# Calculated density of states near the Fermi level and change in volume per atom for point defects in crystals that contain molybdenum

Entries: 10 point defects in crystals that contain molybdenum. Columns: density of states near the Fermi level and change in volume per atom, as calculated with PBE in Quantum ESPRESSO.

| crystal | crystal structure | defect | DOS within 0.4 eV of the Fermi level (states/eV per atom) | change in volume (%) |
|---|---|---|---|---|
| TiCo3Ir3Mo | Pm | 16.7% Ru | 0.94 | −0.3 |
| MoP | WC type | 5.56% Se, −0.8% biaxial strain in the (0001) plane | 0.38 | 0.4 |
| NbW2Mo2 | I4mm | 25% Pb | 0.76 | 4.9 |
| GaMo3 | Pm-3n | Al-doped, cell of 32 atoms | 0.46 | 0.0 |
| MoN | P6_3mc | 12.5% O | 0.38 | 0.4 |
| Mo | bcc | 1.85% Pb | 0.63 | 0.8 |
| Al4RuMo | Cmmm | In-doped, cell of 36 atoms | 0.82 | 1.4 |
| W4MoN5 | Amm2 | 20% S | 0.50 | 12.0 |
| TaMo5 | Cmmm | 5% Pb | 0.61 | 2.0 |
| TiMoN | I-4m2 | 25% C, +0.8% biaxial strain in the (001) plane | 0.70 | 2.3 |

The change in volume per atom and the density of states near the Fermi level show no clear relation in this table.